Below are the minimum optical phonon frequency, Young's modulus, maximum zone-centre phonon frequency without LO shift and bulk modulus of 16 crystals of space group Amm2. All values were calculated with MACE-MPA-0 using MACE.

| crystal | min. optical phonon at Γ (cm⁻¹) | Young's modulus (GPa) | max. phonon at Γ, no LO shift (cm⁻¹) | bulk modulus (GPa) |
|---|---|---|---|---|
| ZrTiFe2H2 | 102.35 | 134.55 | 1183.67 | 150.70 |
| MgBe3O4 | 134.30 | 177.33 | 898.16 | 156.20 |
| K2TaVO6 | 108.35 | 122.48 | 794.65 | 88.08 |
| Fe3CoNi2B6 | 145.43 | 343.08 | 717.29 | 243.61 |
| ScTaSn2O6 | 52.79 | 82.75 | 666.60 | 90.97 |
| SrSc4PbO8 | 40.73 | 167.73 | 600.22 | 129.33 |
| Hf3VCN3 | 91.38 | 359.31 | 574.71 | 251.22 |
| ZrHfSi4 | 118.62 | 256.16 | 407.22 | 144.67 |
| V2Mo2Si5Ge3 | 105.52 | 331.21 | 387.44 | 192.68 |
| TiTaAl4 | 147.76 | 197.07 | 342.91 | 144.51 |
| Ti3Al8Mo | 93.51 | 174.88 | 339.26 | 131.02 |
| Al3InSb2As2 | 44.91 | 65.22 | 306.74 | 53.79 |
| BaTiSe3 | 33.67 | 32.73 | 261.75 | 38.62 |
| Pd5PtGe3 | 53.35 | 118.70 | 231.52 | 160.17 |
| Fe3CoNiPd | 128.46 | 167.77 | 221.18 | 158.49 |
| Ni5CuBi2 | 69.57 | 60.43 | 212.93 | 99.93 |

Young's modulus ranges from 32.73 GPa for BaTiSe3 to 359.31 GPa for Hf3VCN3. In most cases, the crystals whose bulk modulus is higher also have a higher Young's modulus. One exception is Pd5PtGe3: its bulk modulus is higher than that of TiTaAl4 (160.17 GPa against 144.51 GPa), yet its Young's modulus is lower (118.70 GPa against 197.07 GPa). Another such case involves ZrTiFe2H2 and Ti3Al8Mo. Although the bulk modulus of ZrTiFe2H2 (150.70 GPa) is higher than that of Ti3Al8Mo (131.02 GPa), the Young's modulus of ZrTiFe2H2 is lower, at 134.55 GPa compared with 174.88 GPa.

These results do not establish that all of the crystals can be made, and some exist only on paper.